Calculations with PET-OMat-S+D3(BJ) in UPET provide the mean nearest-neighbour distance and density of the 14 crystals of space group P-43m compiled below. The mean atomic mass requires no calculation, since it is fixed by the chemical formula.

| crystal | mean nearest-neighbour distance (Å) | density (g/cm³) | mean atomic mass (u) |
|---|---|---|---|
| Y4Sb2Se3 | 2.879 | 4.4 | 93 |
| Mg3HgTe4 | 2.783 | 4.9 | 98 |
| GaIn3Sb4 | 2.740 | 5.6 | 113 |
| Cd4TeSe3 | 2.681 | 5.6 | 102 |
| MgZn3Te4 | 2.661 | 5.2 | 91 |
| TaCu3Te4 | 2.587 | 7.5 | 110 |
| PbBr4 | 2.584 | 4.9 | 105 |
| Mg3CdSe4 | 2.573 | 3.9 | 63 |
| GaAl3As4 | 2.455 | 4.1 | 56 |
| ZnCd3S4 | 2.420 | 4.7 | 66 |
| Ga3InP4 | 2.392 | 4.3 | 56 |
| SiBr4 | 2.209 | 3.3 | 70 |
| Hf3SnO8 | 2.064 | 9.8 | 65 |
| SiSn3C4 | 2.018 | 6.2 | 54 |

The mean nearest-neighbour distance ranges from 2.018 Å for SiSn3C4 to 2.879 Å for Y4Sb2Se3. A higher mean atomic mass generally goes with a larger mean nearest-neighbour distance in this set.

TaCu3Te4 and Y4Sb2Se3 run counter to this trend. The mean atomic mass is 110 u for TaCu3Te4 and 93 u for Y4Sb2Se3, whereas the mean nearest-neighbour distance is 2.587 Å and 2.879 Å, so that the mean nearest-neighbour distance of TaCu3Te4 is smaller despite its higher mean atomic mass. Likewise, SiBr4 has a higher mean atomic mass than Mg3CdSe4 (70 u and 63 u, respectively), while the mean nearest-neighbour distance of SiBr4 (2.209 Å) is smaller than that of Mg3CdSe4 (2.573 Å).